**Table of volume per atom and elastic constant C12 for crystals that contain phosphorus**

Listed below are 7 crystals that contain phosphorus together with their volume per atom and elastic constant C12. All values were calculated with GFN1-xTB using tblite 0.8.0.

```
crystal            volume per atom (Å³)  C12 (GPa)
Al4Ga3As3P4 (R3m)                22.045      43.55
Al3GaP4 (P-43m)                  21.663      41.07
Al5AsP4 (I-4m2)                  21.475      28.80
In4As2PN (P-42m)                 24.395      52.52
Al4GaAs4P (R3m)                  21.990      45.33
AlGa3SbP3 (R3m)                  23.413      46.70
Al3Ga2As3P2 (R3m)                22.163      43.60
```

The largest volume per atom in the table is found for In4As2PN (24.395 Å³), the smallest for Al5AsP4 (21.475 Å³). A tendency can be seen for the volume per atom to be larger in crystals whose elastic constant C12 is higher. This does not hold for every pair. Al4GaAs4P has a higher elastic constant C12 than Al4Ga3As3P4 (45.33 GPa against 43.55 GPa), but a smaller volume per atom (21.990 Å³ against 22.045 Å³).